# Density and volume per atom of crystals that contain nitrogen

For 8 crystals that contain nitrogen we calculated density and volume per atom with PBE, using the unnamed plane-wave code, and collected the results in the table. The mean atomic mass needs no calculation, since the formula already fixes it.

```
crystal	structure	density (g/cm³)	volume per atom (Å³)	mean atomic mass (u)
BiN	Cmmm	7.8	23.7	111.5
Mg3ZrN	Pm-3m	3.4	17.6	35.6
LaLu2N3	P-3m1	9.7	15.1	88.5
TaN	zinc blende	12.0	13.5	97.5
NbFe2N3	P6/mmm	5.3	12.8	41.1
YAl5N6	P31m	3.6	11.7	25.7
TiAl2N3	P6_3mc	3.5	11.2	24.0
BN	P2_1/m	2.7	7.6	12.4
```

In most pairs, the crystal with the larger volume per atom also has the higher mean atomic mass. Compare Mg3ZrN with TaN. With 17.6 Å³, Mg3ZrN has a larger volume per atom than TaN (13.5 Å³), and still its mean atomic mass of 35.6 u is lower than that of TaN, which is 97.5 u.